## Calculated band gaps for crystals with the cubic perovskite structure

For 10 crystals with the cubic perovskite structure we calculated the band gaps with G0W0@PBEsol in VASP 6.6.1, and the table collects the results. The geometry of each crystal comes from an earlier relaxation with PBEsol. We didn't compute the mean atomic mass. It is set by the formula of each crystal.

```
crystal,mean atomic mass (u),band gap (eV)
CsPbBr3,116,2.467
BaSnO3,61,2.092
BaZrO3,55,4.768
BaTiO3,47,3.183
SrZrO3,45,5.063
KNbO3,36,2.598
CaZrO3,36,5.114
KZnF3,32,7.584
BaLiH3,29,3.872
KCaF3,27,10.020
```

The band gap is largest for KCaF3 (10.020 eV) and smallest for BaSnO3 (2.092 eV). If you sort by mean atomic mass, the band gap tends to drop as you go along. It is a tendency, not a strict rule. Not every pair fits. For BaZrO3 the mean atomic mass is 55 u and for KNbO3 it is 36 u, so BaZrO3 is ahead there. Its band gap, however, is larger: 4.768 eV for BaZrO3, 2.598 eV for KNbO3. Going down a group gives a clean trend here: CaZrO3 5.114 eV, SrZrO3 5.063 eV, BaZrO3 4.768 eV. The band gap goes down each time. For the 3 crystals that contain potassium, the band gap averages 6.734 eV, compared with 3.794 eV for the remaining ones.